Table: density of states near the Fermi level, change in volume per atom and distance to the site's neighbours for lanthanum-doped crystals

For 10 lanthanum-doped crystals, the density of states near the Fermi level, change in volume per atom and distance to the site's neighbours were computed with PBEsol in the unnamed plane-wave code. The table shows them.

| crystal | crystal structure | defect | DOS within 0.4 eV of the Fermi level (states/eV per atom) | change in volume (%) | mean distance to neighbours (Å) |
|---|---|---|---|---|---|
| ThWB4 | Cmmm | La-doped, cell of 24 atoms | 0.281 | 0.33 | 2.904 |
| YC2 | I4/mmm | La-doped, cell of 24 atoms | 0.265 | 2.82 | 2.692 |
| ThTiB4 | Cmmm | La-doped, cell of 24 atoms | 0.379 | 0.44 | 2.911 |
| Ba2Nb5O9 | P4/mmm | La-doped, cell of 32 atoms | 0.265 | -0.67 | 2.845 |
| Y5Si3 | P6_3/mcm | La-doped, cell of 32 atoms | 0.692 | 1.06 | 3.120 |
| CaNbPd6 | P4/mmm | La-doped, cell of 32 atoms | 0.310 | 1.00 | 2.903 |
| YB4 | P4/mbm | La-doped, cell of 40 atoms | 0.120 | 1.29 | 2.834 |
| ThOs2B2 | Fddd | La-doped, cell of 30 atoms | 0.335 | 0.24 | 3.015 |
| AcN | wurtzite | La-doped, cell of 36 atoms | 0.100 | -0.70 | 2.436 |
| Ti | hcp | La-doped, cell of 36 atoms | 1.325 | 2.03 | 2.990 |

The distance to the site's neighbours ranges from 2.436 Å for La-doped AcN to 3.120 Å for La-doped Y5Si3. In most cases, the crystal with the larger distance to the site's neighbours also has the higher density of states near the Fermi level. Not every pair follows the tendency. La-doped ThWB4 has a larger distance to the site's neighbours than La-doped CaNbPd6 (2.904 Å against 2.903 Å), yet its density of states near the Fermi level of 0.281 states/eV per atom is lower than the 0.310 states/eV per atom of La-doped CaNbPd6. La-doped ThOs2B2 and La-doped Ti show that a similar distance to the site's neighbours need not mean a similar density of states near the Fermi level: 3.015 Å and 2.990 Å, but 0.335 states/eV per atom and 1.325 states/eV per atom.